**Data set: layer spacing, ionisation energy and band gap of sheets that contain germanium**

Here we report the layer spacing, ionisation energy and band gap for 6 sheets that contain germanium, all calculated with rVV10 using the unnamed plane-wave code.

```
crystal,form,layer spacing (Å),ionisation energy (eV),band gap (eV)
GeS,4 layers,5.39,5.1,1.47
GeSe,3 layers,5.63,4.8,1.00
Ge3As2P,2 layers,6.73,5.1,0.75
GeSnF4,2 layers,7.90,6.4,3.81
Ge2BrN,2 layers,10.71,5.7,1.05
Sc2Ge2Se5,2 layers,16.08,6.0,0.93
```

The table's highest ionisation energy belongs to GeSnF4 (6.4 eV), its lowest to GeSe (4.8 eV). A larger layer spacing generally goes with a higher ionisation energy in this table. GeSe and GeS run against this tendency: GeSe has the larger layer spacing (5.63 Å against 5.39 Å), yet its ionisation energy is lower (4.8 eV against 5.1 eV).